# Computed elastic constant C11, bulk modulus and Poisson's ratio of crystals of three elements

For 15 crystals of three elements, the elastic constant C11, bulk modulus and Poisson's ratio listed in the table are results of calculations carried out with UPET 0.3.1 at the PET-OMat-S level.

| crystal | structure | C11 (GPa) | bulk modulus (GPa) | Poisson's ratio |
|---|---|---|---|---|
| Ga2PbH2 | P-3m1 | 78.1 | 39.9 | 0.3850 |
| InAlSb2 | P3m1 | 73.0 | 42.5 | 0.2800 |
| LiAu2H6 | P321 | 78.1 | 49.2 | 0.2789 |
| MgSnS2 | P4/mmm | 104.0 | 63.2 | 0.2779 |
| CdCuSb | half-Heusler | 103.0 | 70.2 | 0.3338 |
| InAg6Sn | Fm-3m | 82.2 | 74.5 | 0.4125 |
| Sc4Al3Ru | Im-3m | 128.5 | 93.1 | 0.2417 |
| MnFe2Co | R3m | 309.2 | 119.8 | 0.1539 |
| TmNiP | half-Heusler | 223.7 | 123.0 | 0.2964 |
| TaGeC2 | R3m | 309.7 | 167.6 | 0.2958 |
| Al2NiRh | Heusler | 177.8 | 170.6 | 0.3951 |
| Fe3GeC2 | P6_3/mmc | 285.6 | 176.1 | 0.4004 |
| TiBiO3 | cubic perovskite | 286.0 | 179.3 | 0.3546 |
| Sc4AlN5 | I4/m | 382.9 | 200.5 | 0.2062 |
| Ti3CrC2 | P6_3/mmc | 358.8 | 214.3 | 0.3056 |

On the whole, the elastic constant C11 and the bulk modulus rise together: where the elastic constant C11 is higher, the bulk modulus is usually higher too. One pair that goes against it is MnFe2Co and Al2NiRh. Although MnFe2Co has the higher elastic constant C11, 309.2 GPa compared with 177.8 GPa, its bulk modulus of 119.8 GPa is lower than the 170.6 GPa of Al2NiRh. A further exception is found in MgSnS2 and InAg6Sn: MgSnS2 has the higher elastic constant C11 (104.0 GPa against 82.2 GPa), yet its bulk modulus of 63.2 GPa is lower than the 74.5 GPa of InAg6Sn. The highest elastic constant C11 in the set belongs to Sc4AlN5 (382.9 GPa), and the lowest to InAlSb2 (73.0 GPa). Averaged over the 3 crystals that contain carbon, the elastic constant C11 is 318.0 GPa, while the other crystals average 168.9 GPa.